For 11 crystals that contain oxygen we now have electronic permittivity and static permittivity, calculated at the PBEsol level in the unnamed code. They are all in the table.

| crystal | structure | electronic relative permittivity | static relative permittivity |
|---|---|---|---|
| HfTi3O8 | C222 | 5.977 | 96.6 |
| AlGaI6O18 | P3 | 4.512 | 10.0 |
| YAuO2 | R-3m | 5.738 | 12.1 |
| Sr2SnO4 | Cmce | 4.001 | 22.7 |
| RbBe2BO3F2 | R32 | 2.249 | 5.3 |
| RbBrO3 | R3m | 2.961 | 6.6 |
| Na2WO4 | spinel | 2.867 | 6.1 |
| TiZn2GeO6 | R3 | 5.660 | 31.1 |
| Mg3ZnSiSnO8 | R3m | 3.748 | 11.5 |
| HfSiO4 | P2 | 2.948 | 6.1 |
| MgTiO3 | P4mm | 4.221 | 14.4 |

- The static permittivity of HfTi3O8 is highest in the table at 96.6, while that of RbBe2BO3F2 is lowest at 5.3.
- There is a general tendency for a higher electronic permittivity to come with a higher static permittivity.
- Compare AlGaI6O18 with Sr2SnO4: electronic permittivity is 4.512 and 4.001, static permittivity is 10.0 and 22.7. So AlGaI6O18 has the higher electronic permittivity but the lower static permittivity.
- On average, the static permittivity is 47.4 for the 3 crystals that contain titanium and 10.0 for the others.